### Calculated change in volume per atom and distance to the site's neighbours of point defects in crystals that contain tantalum

Here we give the change in volume per atom and distance to the site's neighbours of 19 point defects in crystals that contain tantalum. The values come from PBEsol calculations in Quantum ESPRESSO.

| crystal | crystal structure | defect | change in volume (%) | mean distance to neighbours (Å) |
|---|---|---|---|---|
| Li2TaNbO6 | R3 | Hf-doped, cell of 40 atoms | 1.03 | 2.067 |
| TaVC2 | R-3m | 25% W | 1.91 | 2.151 |
| TaNbN | P31m | C-doped, cell of 27 atoms | 0.33 | 2.156 |
| TaN | WC type | O-doped, cell of 36 atoms | 0.10 | 2.240 |
| Zr3Ta3Al2C4 | P-3m1 | 25% N | −1.26 | 2.241 |
| Ta3VW2N6 | Pmm2 | 16.7% O | 0.84 | 2.245 |
| TaC | rock salt | Na-doped, cell of 54 atoms | 0.21 | 2.286 |
| Ba4Ta2O9 | P6_3/m | La-doped, cell of 30 atoms | −3.82 | 2.371 |
| TaWMo2P4 | Pmm2 | 6.25% B | −1.32 | 2.379 |
| Hf2TaNbN4 | P-6m2 | Sn-doped, cell of 32 atoms | 1.52 | 2.387 |
| K3Ta2NbO9 | P4/mmm | Cl-doped, cell of 60 atoms | 1.90 | 2.400 |
| TaNbP2 | Pmm2 | 25% S | −0.79 | 2.513 |
| TaB2 | P6/mmm | Pb-doped, cell of 24 atoms | 5.54 | 2.557 |
| TaCo2Ir | P4/mmm | 25% Ti | −1.15 | 2.593 |
| TaNbAs2 | Imm2 | 11.1% Zr | 0.78 | 2.648 |
| TaW | Cmmm | 6.25% Fe | −0.94 | 2.739 |
| TiTaMo2 | Heusler | Hf-doped, cell of 32 atoms | 0.92 | 2.782 |
| KTaO3 | cubic perovskite | 12.5% Pb | 0.46 | 2.789 |
| TaNbW2 | P2/m | 25% Zr | 1.00 | 2.810 |

Pb-doped TaB2 has the largest change in volume per atom in the table, 5.54 %. La-doped Ba4Ta2O9 has the smallest, −3.82 %. The distance to the site's neighbours does not follow the change in volume per atom in any clear way here.